### Energy above the bulk, effective hole mass and band gap computed for single layers

For 6 single layers, the energy above the bulk, effective hole mass and band gap were calculated at the rev-vdW-DF2 level using VASP 6.6.1. The results are collected in the following table.

```
crystal  energy above the bulk (J/m²)  hole mass (mₑ)  band gap (eV)
BN                               0.35            0.65           4.29
MgH2O2                           0.47            1.11           3.03
WS2                              0.37            0.42           1.89
BiIO                             0.27            0.49           1.51
PbSnS2                           0.48            0.25           1.38
Tl2O                             0.29            0.23           0.99
```

The band gap ranges from 0.99 eV for Tl2O to 4.29 eV for BN. The effective hole mass and the band gap tend to rise together: where the effective hole mass is larger, the band gap is usually larger too. The trend does not hold for every pair. MgH2O2 has the larger effective hole mass (1.11 mₑ against 0.65 mₑ), yet its band gap is smaller than that of BN (3.03 eV against 4.29 eV).